## Table of lattice parameter a and formation energy for crystals of space group P-6m2 that contain selenium

The following table holds results for 9 crystals of space group P-6m2 that contain selenium, namely their lattice parameter a and formation energy. These were computed with r2SCAN+rVV10 in VASP.

```
crystal   a (Å)  formation energy (eV/atom)
WSeS      3.230                      −0.774
TaW3Se8   3.345                      −0.675
W3MoSe8   3.307                      −0.643
MoTeSe    3.423                      −0.495
MgSnTeSe  4.485                      −0.463
MoSnSe4   3.540                      −0.346
GaTlTeSe  4.103                      −0.320
CdGeSe2   4.118                      −0.164
GeSnTeSe  3.887                      −0.134
```

The lattice parameter a ranges from 3.230 Å for WSeS to 4.485 Å for MgSnTeSe. As a general tendency, the formation energy and the lattice parameter a rise together: crystals whose formation energy is higher usually have a larger lattice parameter a. MgSnTeSe and GeSnTeSe are one counterexample. The formation energy of GeSnTeSe (−0.134 eV/atom) is higher than that of MgSnTeSe (−0.463 eV/atom), but the lattice parameter a of GeSnTeSe (3.887 Å) is smaller than that of MgSnTeSe (4.485 Å). Among the crystals, 3 contain tungsten. Their mean lattice parameter a is 3.294 Å, compared with 3.926 Å for the remaining ones.